Listed below are 12 crystals of space group P4/mmm with their mean nearest-neighbour distance and formation energy. These are calculated values, obtained with MACE-MPA-0 in MACE 0.3.16. The mean atomic mass in the table is not a result of the calculations. It follows directly from the formula.

| crystal | mean atomic mass (u) | mean nearest-neighbour distance (Å) | formation energy (eV/atom) |
|---|---|---|---|
| La2ZrPbO6 | 67.2 | 2.25 | -2.481 |
| Fe6CoPd5 | 77.2 | 2.65 | -0.023 |
| CuScO2 | 35.1 | 2.05 | -1.973 |
| Al2CuPt3 | 117.1 | 2.63 | -0.779 |
| K2ICl | 60.1 | 3.42 | -1.790 |
| FeCo2SnC | 60.9 | 2.07 | -0.012 |
| Ni3IrSi8 | 49.4 | 2.37 | -0.395 |
| AlPt | 111.0 | 2.68 | -0.941 |
| NdTiSO2 | 51.2 | 2.23 | -2.554 |
| ZrTiSn2O6 | 47.3 | 2.14 | -2.366 |
| Ru2SiGe | 75.7 | 2.56 | -0.439 |
| LaTi2AuO6 | 52.8 | 2.11 | -2.730 |

There is a general tendency for the mean nearest-neighbour distance to be larger where the mean atomic mass is higher. An exception can be seen in FeCo2SnC, whose mean atomic mass (60.9 u) is higher than that of Ni3IrSi8 (49.4 u), while its mean nearest-neighbour distance (2.07 Å) is smaller than that of Ni3IrSi8 (2.37 Å). In the table, K2ICl has the largest mean nearest-neighbour distance and CuScO2 the smallest mean nearest-neighbour distance, with values of 3.42 Å and 2.05 Å respectively. The mean atomic mass is 60.1 u for K2ICl and 60.9 u for FeCo2SnC, practically the same. The mean nearest-neighbour distance, by contrast, is 3.42 Å and 2.07 Å respectively.